# Calculated change in volume per atom, maximum gap near the Fermi level and distance to the site's neighbours for point defects in crystals that contain hafnium

The table lists change in volume per atom, maximum gap near the Fermi level and distance to the site's neighbours for 6 point defects in crystals that contain hafnium, calculated with PBEsol in CP2K 2026.2.

```json
[
  {"crystal": "Ba2ZrHfO6", "crystal structure": "Fm-3m", "defect": "25% V", "change in volume (%)": -1.872, "max. gap near the Fermi level (eV)": 1.51, "mean distance to neighbours (Å)": 2.013},
  {"crystal": "HfTiPb2O6", "crystal structure": "Pmm2", "defect": "8.33% F", "change in volume (%)": 0.314, "max. gap near the Fermi level (eV)": 2.28, "mean distance to neighbours (Å)": 2.122},
  {"crystal": "HfO2", "crystal structure": "P2_1/c", "defect": "F-doped, cell of 24 atoms", "change in volume (%)": 1.367, "max. gap near the Fermi level (eV)": 4.08, "mean distance to neighbours (Å)": 2.274},
  {"crystal": "HfTiO4", "crystal structure": "Pmc2_1", "defect": "6.25% N", "change in volume (%)": 1.478, "max. gap near the Fermi level (eV)": 1.34, "mean distance to neighbours (Å)": 1.885},
  {"crystal": "HfTi3O8", "crystal structure": "Cm", "defect": "12.5% N", "change in volume (%)": 1.729, "max. gap near the Fermi level (eV)": 0.61, "mean distance to neighbours (Å)": 1.924},
  {"crystal": "ZrHfO4", "crystal structure": "P-4m2", "defect": "25% Y", "change in volume (%)": 1.876, "max. gap near the Fermi level (eV)": 4.39, "mean distance to neighbours (Å)": 2.254}
]
```

- On the whole, distance to the site's neighbours follows maximum gap near the Fermi level: the larger the maximum gap near the Fermi level, the larger the distance to the site's neighbours, with exceptions.
- One exception: the maximum gap near the Fermi level of HfTiO4 with 6.25% N is larger than that of HfTi3O8 with 12.5% N, 1.34 eV against 0.61 eV, yet its distance to the site's neighbours, 1.885 Å, is smaller than 1.924 Å.
- Maximum gap near the Fermi level averages 1.41 eV over the 3 crystals that contain titanium and 3.33 eV over the remaining ones.
- ZrHfO4 with 25% Y has the largest maximum gap near the Fermi level at 4.39 eV. HfTi3O8 with 12.5% N has the smallest maximum gap near the Fermi level at 0.61 eV.